**Calculation of effective electron mass, density and volume per atom for crystals that contain tellurium**

The effective electron mass, density and volume per atom of 18 crystals that contain tellurium were obtained from PBE calculations performed with VASP 6.6.1 and are collected in the table.

```
crystal,electron mass (mₑ),density (g/cm³),volume per atom (Å³)
Hf2TeSO10 (Pmc2_1),1.041,4.530,17.716
Zn4TeSeS2 (Pm),0.126,4.759,23.213
Mg4Te2SeS (Imm2),0.265,4.140,23.234
Ge5Te3SeS (Cm),0.192,5.493,25.907
GeTe (rock salt),0.051,6.113,27.195
Zn3Cd3Te2Se2S2 (Pm),0.080,5.141,27.202
Na2YTe2F (Cmmm),0.362,3.906,28.985
ZnCd2TeSe2 (P3m1),0.058,5.365,29.698
Mg2Cd2TeSe3 (Cm),0.133,4.423,29.936
Na4PbTeC (R3m),0.971,3.146,33.083
Mg2ZnHgTe4 (I-4),0.110,5.079,33.719
ScGaSb2Te5Se (Pm),0.418,5.195,34.365
PbTe (rock salt),0.137,7.853,35.399
CsAlTeSe (Fmmm),0.456,4.257,35.733
MgCd2HgTe4 (Amm2),0.038,5.545,35.938
Y2Te2Se (P-6m2),0.955,4.711,36.094
LiYTe2 (R3m),2.268,3.883,37.530
ZnPbTe2 (P6_3mc),0.337,5.787,37.860
```

- The largest volume per atom in the table is found for ZnPbTe2 (37.860 Å³), and the smallest for Hf2TeSO10 (17.716 Å³).
- The volume per atom and the effective electron mass appear to be unrelated within this set.
- For MgCd2HgTe4 and Y2Te2Se, the volume per atom is nearly identical (35.938 Å³ and 36.094 Å³), but the effective electron mass differs markedly (0.038 mₑ and 0.955 mₑ).